For 12 crystals of space group I4/m we give the shear modulus, bulk modulus and density. All values were computed with MACE-MPA-0 using MACE.

| crystal | shear modulus (GPa) | bulk modulus (GPa) | density (g/cm³) |
|---|---|---|---|
| Ti5CN4 | 196.19 | 273.33 | 5.3 |
| YSc4N5 | 147.07 | 177.37 | 4.6 |
| Mg4ZnO5 | 101.89 | 153.68 | 4.1 |
| Pt4Ir | 76.70 | 271.16 | 21.0 |
| Ca4ZnO5 | 62.85 | 108.99 | 3.8 |
| Mg4ZnS5 | 46.26 | 72.98 | 3.1 |
| Mg4ZnSe5 | 40.17 | 63.42 | 4.5 |
| Ag4Mo | 36.15 | 100.64 | 10.0 |
| NiIr4Si10 | 34.23 | 181.17 | 8.1 |
| La6In8ICl | 28.60 | 52.20 | 6.8 |
| Cu4TeSe5 | 27.01 | 75.92 | 6.8 |
| Ag4TeSe5 | 17.37 | 49.14 | 7.1 |

The shear modulus and the bulk modulus tend to rise together. Compare Ca4ZnO5 with NiIr4Si10: the shear modulus is 62.85 GPa and 34.23 GPa respectively, so Ca4ZnO5 has the higher shear modulus, yet its bulk modulus is lower (108.99 GPa against 181.17 GPa). The bulk modulus decreases steadily down the group in Mg4ZnO5 153.68 GPa, Mg4ZnS5 72.98 GPa, Mg4ZnSe5 63.42 GPa. Ti5CN4 has the highest bulk modulus in the table (273.33 GPa) and Ag4TeSe5 the lowest (49.14 GPa). Splitting the table, the 3 crystals that contain selenium average 62.83 GPa in bulk modulus, while the others average 154.61 GPa.